The table lists the Debye temperature and elastic constant C44 of 9 crystals that contain nickel, as calculated at the PET-OMat-S level with UPET.

```
crystal        structure  elastic Debye temperature (K)  C44 (GPa)
In4NiAu           P4/mmm                          205.6       28.7
CoNi2Ru             R-3m                          475.4       94.3
Nb4Co4NiRu        P4/mmm                          331.9       64.2
Mn4Ga5Ni          P4/mmm                          389.4       80.9
InNiAu2           P4/mmm                          187.6       39.4
MnCo2Ni             P4mm                          471.5      131.9
HfNiPb      half-Heusler                          282.0       59.2
NaScNi4Si2         P-6m2                          385.9       26.2
Ni4GeS8            F-43m                          274.7       28.3
```

The extremes of the Debye temperature are given by CoNi2Ru with 475.4 K at the upper end and by InNiAu2 with 187.6 K at the lower end. The elastic constant C44 and the Debye temperature are found to rise together in most cases. Not every pair fits. For InNiAu2 the elastic constant C44 is 39.4 GPa and the Debye temperature is 187.6 K. For NaScNi4Si2 they are 26.2 GPa and 385.9 K. The Debye temperature of InNiAu2 is lower, although its elastic constant C44 is higher.